Below are distance to the site's neighbours, density of states near the Fermi level and change in volume per atom for 7 niobium-doped crystals. The values were computed with HISS, using the unnamed code.

```
crystal,crystal structure,defect,mean distance to neighbours (Å),DOS within 0.4 eV of the Fermi level (states/eV per atom),change in volume (%)
TiCr2,cubic Laves,"Nb-doped, cell of 24 atoms",2.8445,0.349,0.506
Pd,fcc,"Nb-doped, cell of 27 atoms",2.7187,0.948,0.353
YZrN2,R-3m,"Nb-doped, cell of 28 atoms",2.3306,0.164,-0.831
ZrHf2C2,R-3m,"Nb-doped, cell of 35 atoms",2.3182,0.379,-1.110
TaMoN,P4/nmm,"Nb-doped, cell of 24 atoms",2.2157,0.202,0.025
Ti2AlC,P6_3/mmc,"Nb-doped, cell of 32 atoms",2.1324,0.263,0.336
Sc2C,CdI2 type,"Nb-doped, cell of 27 atoms",2.0964,0.545,-1.828
```

The distance to the site's neighbours of Nb-doped TiCr2, 2.8445 Å, is the largest in the table. That of Nb-doped Sc2C, 2.0964 Å, is the smallest. Crystals with a larger distance to the site's neighbours mostly have a larger change in volume per atom as well. Nb-doped YZrN2 and Nb-doped Ti2AlC depart from this. The distance to the site's neighbours of Nb-doped YZrN2 is larger (2.3306 Å against 2.1324 Å), but its change in volume per atom is smaller (-0.831 % against 0.336 %). Mean distance to the site's neighbours: 2.1823 Å for the 3 crystals that contain carbon, 2.5274 Å for the rest.